Films that contain manganese: net spin moment per atom and work function

Below are the net spin moment per atom and work function of 7 films that contain manganese. All values come from calculations with PBE in GPAW. Structures used here come from an earlier relaxation with PBEsol.

```
crystal           crystal structure                     film  net moment per atom (μB)  work function (eV)
MnRh(110)                         –   8 Å, Mn at the surface                       2.0                4.57
MnAu2(001)                   I4/mmm                    4.3 Å                       1.5                4.46
MnHgTe2(11-20)                  R3m                    9.1 Å                       1.2                4.36
MnAlGe(100)                  P4/nmm                    3.8 Å                       1.0                4.43
MnBe2Co(110)                Heusler                    7.4 Å                       0.8                4.84
MnS2(001)                      Pa-3                   10.9 Å                       0.6                4.88
La2MnGa3Cd3(111)                  –  10 Å, Cd at the surface                       0.3                3.85
```

The net spin moment per atom gives no clear indication of the work function here.